We calculated the formation energy, Fermi velocity and mean nearest-neighbour distance of 8 crystals of three elements with WC as implemented in SIESTA 5.4.2, and the values are collected in the table.

| crystal | structure | formation energy (eV/atom) | mean Fermi velocity (×10⁵ m/s) | mean nearest-neighbour distance (Å) |
|---|---|---|---|---|
| InCuTe2 | R-3m | −0.084 | 6.3 | 2.83 |
| Al2TeS | P4/mmm | −0.395 | 8.6 | 2.78 |
| TiWGe2 | Pmm2 | −0.162 | 5.8 | 2.66 |
| NiRhRu2 | Pmmm | 0.123 | 3.2 | 2.54 |
| AlNi2W | Heusler | −0.178 | 4.0 | 2.54 |
| V2AlC | R-3m | −0.500 | 2.5 | 2.20 |
| ZrWN | P3m1 | −0.896 | 6.2 | 2.16 |
| VWN2 | P3m1 | −0.831 | 1.9 | 1.89 |

A tendency was seen for the Fermi velocity to be higher in crystals with a larger mean nearest-neighbour distance. For NiRhRu2 and ZrWN, the relation was reversed: NiRhRu2 had the larger mean nearest-neighbour distance (2.54 Å, compared with 2.16 Å), yet its Fermi velocity (3.2 ×10⁵ m/s) was lower than that of ZrWN (6.2 ×10⁵ m/s). Among these crystals, the mean nearest-neighbour distance reached its maximum of 2.83 Å for InCuTe2 and its minimum of 1.89 Å for VWN2.